## Summary of bulk modulus and transverse speed of sound across crystals that contain oxygen

For 16 crystals that contain oxygen, the table lists bulk modulus and transverse speed of sound. These are calculated values, obtained with PBE in VASP 6.6.1.

| crystal | structure | bulk modulus (GPa) | transverse speed of sound (km/s) |
|---|---|---|---|
| TcO3 | ReO3 type | 212.45 | 5.033 |
| SrZrO3 | cubic perovskite | 153.23 | 4.165 |
| LaLuAl2O6 | I-42m | 192.41 | 4.022 |
| SiSn3O8 | R-3 | 212.43 | 3.983 |
| Ba2TiSnO6 | Fm-3m | 148.39 | 3.809 |
| SiO2 | P6_222 | 134.96 | 3.534 |
| Zr2GeSnO8 | I-42m | 186.96 | 3.180 |
| CaCdSn2O6 | R3 | 123.06 | 2.903 |
| ZnO | P6_3mc | 129.44 | 2.760 |
| KCuO | P4/mmm | 42.53 | 2.675 |
| NbBiO4 | P2/c | 106.41 | 2.491 |
| Cs2Al2S3O | R-3m | 44.18 | 2.465 |
| ZnPdO2 | Pmna | 140.98 | 2.255 |
| Li2TaNbO6 | Amm2 | 69.00 | 2.181 |
| SrPbS2O6 | Pm | 51.39 | 2.156 |
| Cu4SO | P-43m | 84.91 | 0.927 |

The transverse speed of sound is highest for TcO3, at 5.033 km/s, and lowest for Cu4SO, at 0.927 km/s. If you compare two crystals, the one with the higher bulk modulus usually has the higher transverse speed of sound as well. There are exceptions, such as Cu4SO compared with KCuO. The bulk modulus is higher for Cu4SO, at 84.91 GPa rather than 42.53 GPa, and yet the transverse speed of sound is lower, at 0.927 km/s rather than 2.675 km/s. If you take the 3 crystals that contain sulfur, their mean transverse speed of sound comes to 1.849 km/s, against 3.307 km/s for the remainder. The calculations don't establish that all of these crystals can be made. Some are purely hypothetical.